The following table reports calculated minimum direct gaps for 12 crystals that contain hydrogen, obtained with LDA in Quantum ESPRESSO 7.5. Prior to these calculations, the crystal structures were relaxed with PBEsol. The column for the mean atomic mass contains values derived from the chemical formulae, not from the calculations.

```
crystal          minimum direct gap (eV)  mean atomic mass (u)
CsAgH2 (R-3m)                       0.52                  60.7
Ca2HN (P-3m1)                       1.80                  23.8
CsKH2 (R-3m)                        2.19                  43.5
NaAgH2F4 (C2/m)                     2.19                  26.1
RbHS (P2_1/m)                       2.82                  39.5
NaHO (P2_1/m)                       2.85                  13.3
NaHS (P2_1/m)                       2.96                  18.7
CsKHCl (P4mm)                       3.00                  52.1
KHS (P2_1/m)                        3.04                  24.1
KPH2SO3 (Cm)                        4.48                  19.0
CsHClF (Ima2)                       4.90                  47.1
CsKH2F4 (I422)                      6.20                  31.3
```

The mean atomic mass does not follow the minimum direct gap in any clear way across the table. The steps down the group in the series NaHS 2.96 eV, KHS 3.04 eV, RbHS 2.82 eV do not produce a uniform change in the minimum direct gap.

The calculations leave open whether all of the crystals considered can be made, as some of them exist only on paper.